**Crystals of three elements and their elastic constant C44, Debye temperature and elastic constant C33**

I ran PET-OMat-S calculations in UPET for 10 crystals of three elements. The table gives their elastic constant C44, Debye temperature and elastic constant C33.

\begin{tabular}{lrrrr}
\hline
crystal & structure & C44 (GPa) & elastic Debye temperature (K) & C33 (GPa) \\
\hline
Ga2BiAs & P3m1 & 12.34 & 188.5 & 89 \\
Sn4Te3Se & P4/mmm & 9.85 & 189.9 & 104 \\
GaAuTe2 & R-3m & 32.24 & 192.7 & 77 \\
Mg2TeS & R3m & 10.30 & 231.7 & 72 \\
ZnNiSn2 & P-3m1 & 32.52 & 248.9 & 138 \\
TiTaSi2 & R-3m & 89.37 & 293.9 & 142 \\
Zr2AgC & P6\_3/mmc & 30.80 & 320.7 & 163 \\
YbMnO2 & R-3m & 33.81 & 331.5 & 161 \\
AlCu2W & P4/mmm & 137.43 & 392.9 & 187 \\
GaBN2 & R3m & 129.16 & 781.1 & 622 \\
\hline
\end{tabular}

Crystals with a higher Debye temperature mostly have a higher elastic constant C33 as well. It is a tendency, not a strict rule. Compare Mg2TeS with Ga2BiAs. Mg2TeS has the higher Debye temperature of the two, 231.7 K against 188.5 K. Its elastic constant C33 is still lower, 72 GPa against 89 GPa. GaBN2 has the highest elastic constant C33 in the table, at 622 GPa. Mg2TeS has the lowest, at 72 GPa.